Take 7 crystals of space group Fd-3m. Their band gap and mean nearest-neighbour distance were worked out with AM05 in VASP, and that is what the table shows. Unlike the other columns, the mean atomic mass follows from the formula alone.

```
crystal,band gap (eV),mean atomic mass (u),mean nearest-neighbour distance (Å)
TiO2,3.28,26.6,1.8073
Ta2Pb2O7,1.59,80.8,2.0852
ScGaN2,1.27,35.7,2.1610
TiS2,0.00,37.3,2.4069
MgZnSe2,0.35,61.9,2.6674
LiAl,0.00,17.0,2.7403
MgAl,0.00,25.6,2.9981
```

If you run down the column, MgAl has the largest mean nearest-neighbour distance at 2.9981 Å, and TiO2 has the smallest at 1.8073 Å. Looking across the table, a larger band gap tends to come with a smaller mean nearest-neighbour distance. The tendency does not hold for every pair. MgZnSe2 has the larger band gap (0.35 eV against 0.00 eV for TiS2), yet its mean nearest-neighbour distance of 2.6674 Å is larger than that of TiS2, at 2.4069 Å.